## Calculated ionisation energy, minimum direct gap and electron affinity for sheets that contain antimony

The table lists ionisation energy, minimum direct gap and electron affinity for 8 sheets that contain antimony. All values were calculated with r2SCAN+D4 in VASP. These calculations start from structures relaxed with r2SCAN+D3(BJ).

| crystal | form | ionisation energy (eV) | minimum direct gap (eV) | electron affinity (eV) |
|---|---|---|---|---|
| Sb2Se3 | 3 layers | 5.3 | 0.377 | 4.88 |
| BiSbTeSe2 | single layer | 5.8 | 1.349 | 4.65 |
| Sb4Te3Se3 | 2 layers | 5.1 | 0.552 | 4.52 |
| BiSbTe2Se | single layer | 5.3 | 1.269 | 4.35 |
| BiSbTe3 | 2 layers | 5.0 | 0.730 | 4.32 |
| BiSb5Te9 | 2 layers | 4.9 | 0.659 | 4.27 |
| SbBr3 | 2 layers | 7.0 | 3.135 | 3.86 |
| InSbS | 2 layers | 5.4 | 1.825 | 3.65 |

Crystals with a higher ionisation energy mostly have a larger minimum direct gap as well. Sb2Se3 and BiSbTe3 are one exception. The ionisation energy of Sb2Se3 is higher (5.3 eV against 5.0 eV). But its minimum direct gap is smaller (0.377 eV against 0.730 eV). SbBr3 has the largest minimum direct gap, at 3.135 eV. Sb2Se3 has the smallest, at 0.377 eV.